Computed effective electron mass and effective hole mass for crystals that contain gallium

For 7 crystals that contain gallium, we calculated the effective electron mass and effective hole mass with LDA, using SIESTA 5.4.2, and the results are collected in the table below. All structures had previously been relaxed with PBE, a different method from the one used for the properties.

| crystal | electron mass (mₑ) | hole mass (mₑ) |
|---|---|---|
| Al4GaSb5 (R3m) | 0.05 | 0.102 |
| AlGaSbP (R3m) | 0.14 | 0.123 |
| GaIn2P3 (Cmc2_1) | 0.05 | 0.136 |
| Al3Ga2As5 (R3m) | 0.05 | 0.136 |
| Sc10GaInN12 (C2/m) | 0.23 | 0.385 |
| AlGa3InN5 (P1) | 0.16 | 0.397 |
| ScGa2BP4 (Pm) | 0.46 | 0.691 |

Of the entries, 4 crystals contain aluminium, and their mean effective electron mass is 0.10 mₑ, whereas the remaining crystals average 0.25 mₑ. As a rule, though not without exceptions, a larger effective hole mass goes along with a larger effective electron mass in this set. Compare GaIn2P3 with AlGaSbP. The effective hole mass is larger for GaIn2P3 (0.136 mₑ against 0.123 mₑ), but the effective electron mass of GaIn2P3 is smaller (0.05 mₑ against 0.14 mₑ).